# Calculated substitution energy and change in volume per atom of point defects in crystals that contain cadmium

The table lists the substitution energy and change in volume per atom of 16 point defects in crystals that contain cadmium, calculated with PBE in the unnamed code.

| crystal | crystal structure | defect | substitution energy (eV) | change in volume (%) |
|---|---|---|---|---|
| Mg2CdO3 | P-3m1 | N-doped, cell of 24 atoms | 5.090 | 0.71 |
| MgZnCd4Te6 | Cm | Sb-doped, cell of 36 atoms | 2.152 | 1.27 |
| CdSe | wurtzite | As-doped, cell of 36 atoms | 2.049 | −0.11 |
| Cd2SeS | Pm | As-doped, cell of 32 atoms | 2.028 | −0.11 |
| Zn3Cd8HgSe10S2 | P1 | Sb-doped, cell of 24 atoms | 1.913 | 1.65 |
| Cd5Te4Se | R3m | Bi-doped, cell of 40 atoms | 1.781 | 0.37 |
| CdTe | wurtzite | As-doped, cell of 36 atoms | 1.460 | −1.34 |
| GaInCdSe4 | I-4 | Pb-doped, cell of 35 atoms | 1.377 | 2.86 |
| CdCu2SnS4 | I-42m | P-doped, cell of 32 atoms | 1.054 | 0.00 |
| ZnCd2HgSe4 | Cm | Ag-doped, cell of 32 atoms | 0.801 | −0.88 |
| Zn4Cd2Te3S3 | Cm | I-doped, cell of 36 atoms | 0.634 | 1.39 |
| Zn2CdSb2P4 | P-42m | Cu-doped, cell of 36 atoms | 0.625 | −1.84 |
| Zn2Cd2SiGeS8 | C2/m | Sb-doped, cell of 56 atoms | 0.168 | 1.22 |
| GaCd2CuS4 | I-42m | Ag-doped, cell of 40 atoms | 0.139 | 1.42 |
| CdPbTe2 | R-3m | I-doped, cell of 28 atoms | −0.313 | 1.17 |
| Cd2Hg2Te3Se | R3m | Al-doped, cell of 32 atoms | −0.391 | −0.41 |

Substitution energy does not follow change in volume per atom in any clear way across these crystals. The highest substitution energy in the table belongs to N-doped Mg2CdO3 (5.090 eV), the lowest to Al-doped Cd2Hg2Te3Se (−0.391 eV).